The following table covers 9 point defects in crystals that contain oxygen. It shows their calculated maximum gap near the Fermi level and maximum atomic spin moment, obtained with PBE0 in VASP 6.6.1. Before these calculations, each structure had been relaxed with r2SCAN.

```
crystal	crystal structure	defect	max. gap near the Fermi level (eV)	max. spin moment of an atom (μB)
BaAlBO3F2	P-62c	25% La	7.794	0.55
LuAlO3	R3c	12.5% Cd	5.475	0.11
SnSiO4	Cmmm	12.5% N	3.822	0.63
ZrGeO4	I4_1/a	Ta-doped, cell of 24 atoms	3.677	0.77
Li2TaNbO6	R3	Mn-doped, cell of 40 atoms	3.067	4.52
Sc3Al3WO12	R3	O interstitial, cell of 39 atoms	2.173	0.81
ZnGeO3	R3c	Cu-doped, cell of 40 atoms	2.014	0.67
TaAgO3	R-3c	Ta vacancy, cell of 39 atoms	1.847	0.43
Zn2Ni3O8	P6_3mc	Zn vacancy (4-fold site), cell of 25 atoms	1.638	0.58
```

The maximum atomic spin moment and the maximum gap near the Fermi level show no clear relation in this table. The largest maximum atomic spin moment in this set belongs to Mn-doped Li2TaNbO6, and the smallest maximum atomic spin moment belongs to LuAlO3 with 12.5% Cd. Their values are 4.52 μB and 0.11 μB.